The table lists Young's modulus and Poisson's ratio for 16 crystals that contain cobalt, calculated with MACE-MPA-0 in MACE 0.3.16. The mean atomic mass column comes from the chemical formula, not from the calculations.

| crystal | structure | Young's modulus (GPa) | Poisson's ratio | mean atomic mass (u) |
|---|---|---|---|---|
| CoCuIr4O8 | F-43m | 11.71 | 0.487 | 72.81 |
| Al6CoNi | P-6m2 | 96.91 | 0.373 | 34.94 |
| Nb2Co3Ag | R-3m | 147.37 | 0.365 | 78.41 |
| CoNi2SiGe5 | Imm2 | 110.05 | 0.354 | 63.06 |
| Nb3AlCo8 | C2/m | 218.49 | 0.335 | 64.76 |
| CoAgRu2 | Pmmm | 179.72 | 0.331 | 92.24 |
| CdCoO2 | Pmmm | 139.67 | 0.325 | 50.84 |
| NbCoGe | half-Heusler | 208.95 | 0.321 | 74.82 |
| Al2Co | antifluorite | 120.55 | 0.316 | 37.63 |
| Co2Cu3 | R-3m | 182.96 | 0.306 | 61.70 |
| CoNi2Cu2 | R3m | 199.31 | 0.303 | 60.68 |
| CdFeCo2 | P4/mmm | 177.05 | 0.295 | 71.53 |
| TiCoPtRu | Pmmm | 273.14 | 0.294 | 100.74 |
| FeCoNi2 | Pmmm | 260.36 | 0.286 | 58.04 |
| CoRh | WC type | 298.56 | 0.280 | 80.92 |
| Co7Ni2 | P-31m | 277.95 | 0.278 | 58.88 |

Young's modulus and Poisson's ratio tend to move in opposite directions: where Young's modulus is higher, Poisson's ratio is usually lower. The tendency does not hold for Nb3AlCo8 and CdFeCo2. Despite a higher Young's modulus (218.49 GPa against 177.05 GPa), Nb3AlCo8 has a higher Poisson's ratio, 0.335 against 0.295. CoCuIr4O8 has the highest Poisson's ratio, 0.487. Co7Ni2 has the lowest, 0.278.

These calculations do not show whether every one of these crystals can be made. Some exist only on paper.